Volume per atom and maximum atomic spin moment of crystals of space group Fm-3m that contain cobalt

For 9 crystals of space group Fm-3m that contain cobalt, the table gives the volume per atom and maximum atomic spin moment, as calculated with PBE in VASP.

| crystal | volume per atom (Å³) | max. spin moment of an atom (μB) |
|---|---|---|
| Co8Ni8Mo6Ge7 | 12.56 | 0.5 |
| Cr6Co16Ge7 | 12.43 | 2.7 |
| Zr6AlGa6Co16 | 13.63 | 0.5 |
| Cr6Ga16Co7 | 13.80 | 2.6 |
| InCo22B6 | 9.98 | 2.0 |
| FeCo3 | 11.24 | 2.6 |
| Co21B6Sb2 | 10.11 | 1.7 |
| Ti6Be15Co8 | 10.33 | 0.0 |
| Lu2Co21B6 | 10.31 | 1.7 |

There is no clear relation between the volume per atom and the maximum atomic spin moment of these crystals. Range of the maximum atomic spin moment: from 0.0 μB for Ti6Be15Co8 to 2.7 μB for Cr6Co16Ge7.

Measured volumes are usually slightly smaller than those from PBE, so the calculated densities are slightly too low.